This table records the surface energy and minimum direct gap obtained for 9 films that contain silver. All values were calculated with PBEsol in VASP.

| crystal | crystal structure | film | surface energy (J/m²) | minimum direct gap (eV) |
|---|---|---|---|---|
| Na3Ag2Cl5(010) | Immm | 5.5 Å | 0.157 | 2.26 |
| AgAuS(100) | Cmcm | 4.5 Å | 0.212 | 2.12 |
| Ag3AsS4(100) | Pmn2_1 | 7.7 Å | 0.298 | 1.41 |
| KAgTe(100) | P4/nmm | 9.4 Å | 0.298 | 0.90 |
| CuAgS(010) | Pnma | 4.0 Å | 0.373 | 2.45 |
| AgGaS2(110) | I-42d | 16.0 Å | 0.425 | 1.44 |
| Ag2O(111) | Pn-3m | 13.6 Å | 0.598 | 0.29 |
| BaAgBi(11-20) | P6_3/mmc | 4.9 Å | 0.638 | 0.78 |
| Hf2AgN3(11-20) | R-3m | 4.9 Å | 2.241 | 0.36 |

A higher surface energy generally went together with a smaller minimum direct gap. One exception was CuAgS(010): its surface energy was higher than that of AgAuS(100) (0.373 J/m² against 0.212 J/m²), yet its minimum direct gap was larger (2.45 eV against 2.12 eV). Hf2AgN3(11-20) had the highest surface energy in the table (2.241 J/m²), and Na3Ag2Cl5(010) had the lowest surface energy (0.157 J/m²).